Oxygen-doped crystals: distance to the site's neighbours and change in volume per atom

We calculated distance to the site's neighbours and change in volume per atom for 15 oxygen-doped crystals. The runs used PET-OMAD-S in UPET. Results are in the table.

```json
[
  {"crystal": "WC", "crystal structure": "Immm", "defect": "O-doped, −1.5% biaxial strain in the (110) plane, cell of 32 atoms", "mean distance to neighbours (Å)": 2.38, "change in volume (%)": 1.24},
  {"crystal": "LuNi2B2C", "crystal structure": "I4/mmm", "defect": "O-doped, cell of 30 atoms", "mean distance to neighbours (Å)": 1.32, "change in volume (%)": 0.98},
  {"crystal": "CaCu2S2", "crystal structure": "P-3m1", "defect": "O-doped, cell of 45 atoms", "mean distance to neighbours (Å)": 2.42, "change in volume (%)": 0.85},
  {"crystal": "MoN", "crystal structure": "P6_3/mmc", "defect": "O-doped, cell of 32 atoms", "mean distance to neighbours (Å)": 2.23, "change in volume (%)": 0.45},
  {"crystal": "Mo3P2C", "crystal structure": "R32", "defect": "O-doped, cell of 24 atoms", "mean distance to neighbours (Å)": 2.37, "change in volume (%)": 0.44},
  {"crystal": "Ti2CN", "crystal structure": "R-3m", "defect": "O-doped, cell of 28 atoms", "mean distance to neighbours (Å)": 2.18, "change in volume (%)": 0.20},
  {"crystal": "WMo3C4", "crystal structure": "P6_3/mmc", "defect": "O-doped, cell of 32 atoms", "mean distance to neighbours (Å)": 2.25, "change in volume (%)": 0.13},
  {"crystal": "ScInN2", "crystal structure": "P2/m", "defect": "O-doped, cell of 24 atoms", "mean distance to neighbours (Å)": 2.32, "change in volume (%)": 0.11},
  {"crystal": "Zr2HfN3", "crystal structure": "I4/mmm", "defect": "O-doped, cell of 30 atoms", "mean distance to neighbours (Å)": 2.33, "change in volume (%)": 0.07},
  {"crystal": "Si3C", "crystal structure": "P3m1", "defect": "O-doped, cell of 36 atoms", "mean distance to neighbours (Å)": 2.15, "change in volume (%)": 0.04},
  {"crystal": "TaMoC2", "crystal structure": "P-6m2", "defect": "O-doped, cell of 48 atoms", "mean distance to neighbours (Å)": 2.24, "change in volume (%)": -0.18},
  {"crystal": "TaNbCN", "crystal structure": "Pmm2", "defect": "O-doped, cell of 32 atoms", "mean distance to neighbours (Å)": 2.26, "change in volume (%)": -0.36},
  {"crystal": "TaNb3C2", "crystal structure": "P3m1", "defect": "O-doped, cell of 24 atoms", "mean distance to neighbours (Å)": 2.21, "change in volume (%)": -0.52},
  {"crystal": "BaSi2", "crystal structure": "Pnma", "defect": "O-doped, cell of 24 atoms", "mean distance to neighbours (Å)": 1.93, "change in volume (%)": -0.80},
  {"crystal": "WP", "crystal structure": "WC type", "defect": "O-doped, cell of 36 atoms", "mean distance to neighbours (Å)": 2.46, "change in volume (%)": -0.92}
]
```

The change in volume per atom of O-doped WC is the largest in the set (1.24 %). The change in volume per atom of O-doped WP is the smallest (−0.92 %). There is no clear trend between the distance to the site's neighbours and the change in volume per atom here.

With 2.23 Å and 2.21 Å, O-doped MoN and O-doped TaNb3C2 match in distance to the site's neighbours. In change in volume per atom they differ, at 0.45 % and −0.52 %. Mean change in volume per atom: −0.35 % for the 3 crystals that contain tantalum, 0.23 % for the rest.